Density and volume per atom of crystals of space group P4/mmm

For 8 crystals of space group P4/mmm, we calculated the density and volume per atom with PET-MAD-S 1.6, using UPET. The results are collected in the following table. No calculation is involved in the mean atomic mass. It is fixed by the formula.

```
crystal,density (g/cm³),mean atomic mass (u),volume per atom (Å³)
CsSnIBr2,4.23,107.67,42.2
Rb2CdPbBr6,4.28,97.00,37.7
GaTlBi2,9.76,173.02,29.4
Pb4Se3S,7.89,137.22,28.9
TlAuAs2,9.87,137.80,23.2
SnPb3F12,4.48,60.52,22.4
Lu6ZnSnC2,10.07,125.79,20.7
RhW,16.27,143.38,14.6
```

In most cases, the crystal with the larger volume per atom has the lower density. An exception: GaTlBi2 has a volume per atom of 29.4 Å³ and SnPb3F12 one of 22.4 Å³, so the volume per atom of GaTlBi2 is larger. Even so, the density of GaTlBi2 (9.76 g/cm³) is higher than that of SnPb3F12 (4.48 g/cm³). GaTlBi2 is denser than SnPb3F12 even though its atoms take up more room. This comes down to atomic mass alone, with a mean of 173.02 u for GaTlBi2 against 60.52 u for SnPb3F12. RhW has the highest density of all entries (16.27 g/cm³), while CsSnIBr2 has the lowest (4.23 g/cm³).

Keep in mind that calculations like these don't show whether all of these crystals can actually be made. Some of them exist only on paper.